Minimum optical phonon frequency, mean nearest-neighbour distance and formation energy of crystals of space group C2

We ran SevenNet-l3i5 calculations in SevenNet 0.13.0 on 9 crystals of space group C2, and what you see in the table are the resulting minimum optical phonon frequency, mean nearest-neighbour distance and formation energy.

```
crystal,min. optical phonon at Γ (cm⁻¹),mean nearest-neighbour distance (Å),formation energy (eV/atom)
Si4Se7S,40.1,2.272,-0.463
B3AsO6,99.8,1.419,-2.092
ZrSi5Ge6,40.7,2.430,0.126
AlInHgSe2O2,-29.3,2.122,-1.036
TiSiO4,-27.4,1.706,-2.890
SiGeO4,35.3,1.656,-2.191
TiVSi3Ge,125.8,2.534,-0.466
SiGeS2O2,61.4,1.865,-1.282
Li4IrRuO6,105.8,2.063,-1.443
```

So formation energy and mean nearest-neighbour distance tend to rise together, and a higher formation energy generally means a larger mean nearest-neighbour distance. Against the trend, B3AsO6 has a higher formation energy than TiSiO4, -2.092 eV/atom against -2.890 eV/atom, and a mean nearest-neighbour distance that is smaller, 1.419 Å against 1.706 Å.

A quick word on the signs in this table. Negative phonon frequencies here represent imaginary frequencies, which tell us that the structure is not stable in the form we gave it.